The table below lists density of states near the Fermi level and c-axis phonon-limited resistivity at 300 K for 13 crystals of space group I4/mmm, all calculated with PBEsol in the unnamed plane-wave code.

\begin{tabular}{lrr}
\hline
crystal & DOS within 0.2 eV of the Fermi level (states/eV per atom) & c-axis phonon-limited resistivity at 300 K (μΩ cm) \\
\hline
CuRuW2 & 0.816 & 96 \\
V3Cu2 & 0.734 & 50 \\
Ta3Cu2 & 0.568 & 40 \\
YNi2B2C & 0.478 & 37 \\
Ta3Pd2 & 0.683 & 37 \\
BaRh2As2 & 0.640 & 35 \\
Zr2TiN3 & 0.369 & 30 \\
Nb3Cu2 & 0.615 & 23 \\
CaRu2P2 & 0.287 & 12 \\
Nb2W3 & 0.508 & 6 \\
Ta2Mo3 & 0.534 & 6 \\
Ni2Si & 0.413 & 4 \\
Cu3Au & 0.287 & 2 \\
\hline
\end{tabular}

In most cases a higher density of states near the Fermi level goes along with a higher c-axis phonon-limited resistivity at 300 K. Compare Nb3Cu2 with YNi2B2C: Nb3Cu2 has the higher density of states near the Fermi level, 0.615 states/eV per atom against 0.478 states/eV per atom, and still its c-axis phonon-limited resistivity at 300 K is lower, 23 μΩ cm against 37 μΩ cm. The same kind of exception shows up for Ta2Mo3 and Zr2TiN3. Although Ta2Mo3 has the higher density of states near the Fermi level of the two (0.534 states/eV per atom vs. 0.369 states/eV per atom), its c-axis phonon-limited resistivity at 300 K of 6 μΩ cm is lower than the 30 μΩ cm of Zr2TiN3. Going down the group in the series V3Cu2 50 μΩ cm, Nb3Cu2 23 μΩ cm, Ta3Cu2 40 μΩ cm, the c-axis phonon-limited resistivity at 300 K does not move in one direction all the way. Of all the crystals listed, CuRuW2 has the highest c-axis phonon-limited resistivity at 300 K (96 μΩ cm) and Cu3Au the lowest (2 μΩ cm).